# Calculated volume per atom, formation energy, net spin moment per atom and degree of spin polarisation near the Fermi level for crystals that contain neodymium

The table lists the volume per atom, formation energy, net spin moment per atom and degree of spin polarisation near the Fermi level of 7 crystals that contain neodymium, calculated with PBEsol in the unnamed code.

| crystal | volume per atom (Å³) | formation energy (eV/atom) | net moment per atom (μB) | degree of spin polarisation (%) |
|---|---|---|---|---|
| CaNdMg4 (F-43m) | 27.4 | −0.084 | 0.670 | 51.44 |
| NdFeAsO (P4/nmm) | 15.4 | −1.800 | 0.715 | 82.36 |
| Nd2AlFeO6 (Fm-3m) | 10.3 | −2.788 | 0.748 | 49.09 |
| NdSmZn2 (Heusler) | 23.5 | −0.270 | 2.448 | 84.77 |
| NdSmMg2 (Heusler) | 29.3 | −0.048 | 2.564 | 80.93 |
| Li2NdSm (Heusler) | 28.0 | 0.177 | 2.870 | 80.56 |
| NdSm (NiAs type) | 32.2 | 0.044 | 5.291 | 83.10 |

At the top of the range of formation energy is Li2NdSm with 0.177 eV/atom. At the bottom is Nd2AlFeO6 with −2.788 eV/atom. In most cases, a crystal with a higher formation energy also has a larger volume per atom. Li2NdSm goes against this tendency. Its formation energy is higher than that of NdSmMg2 (0.177 eV/atom against −0.048 eV/atom), yet its volume per atom, 28.0 Å³, is smaller than the 29.3 Å³ of NdSmMg2. Grouping the crystals helps here: the 4 that contain samarium have a mean formation energy of −0.024 eV/atom, the rest a mean of −1.557 eV/atom.